Here we collect calculated values of the work function and density of states near the Fermi level for 14 films with (110) faces. Every value comes from PBEsol calculations run in Quantum ESPRESSO 7.5.

| crystal | crystal structure | film | work function (eV) | DOS within 0.2 eV of the Fermi level (states/eV per atom) |
|---|---|---|---|---|
| Ti4CN3(110) | P4/mmm | 8.5 Å | 3.19 | 0.37 |
| LaZn2(110) | Imma | 5.9 Å | 3.33 | 0.83 |
| ZrC(110) | rock salt | 8.3 Å | 3.56 | 0.47 |
| TiTaC2(110) | P4/mmm | 10.9 Å | 3.77 | 0.32 |
| LiAl2Rh(110) | Heusler | 8.5 Å | 3.86 | 0.44 |
| Sc2ZnPb(110) | P4/mmm | 7.4 Å | 4.01 | 1.00 |
| CdPtPb(110) | half-Heusler | 4.6 Å | 4.02 | 0.84 |
| W2MoSi6(110) | I4/mmm | 9.1 Å | 4.40 | 0.46 |
| TiSi(110) | rock salt | 8.9 Å | 4.49 | 0.69 |
| TaAlCo2(110) | P4/mmm | 5.9 Å | 4.55 | 0.77 |
| Ni4W(110) | I4/m | 8.0 Å | 4.68 | 1.16 |
| WMoSi2Ge2(110) | C2/m | 6.0 Å | 4.94 | 0.65 |
| NbRuO2(110) | – | 8 Å, Ru at the surface | 4.95 | 0.67 |
| Au(110) | bcc | 6.9 Å | 5.32 | 0.30 |

Sorting the crystals by work function does not bring any clear order to the density of states near the Fermi level. For the density of states near the Fermi level, the extremes are Ni4W(110) (1.16 states/eV per atom) and Au(110) (0.30 states/eV per atom), the former being the highest and the latter the lowest. The 3 crystals that contain carbon have a mean density of states near the Fermi level of 0.39 states/eV per atom, the others a mean of 0.71 states/eV per atom.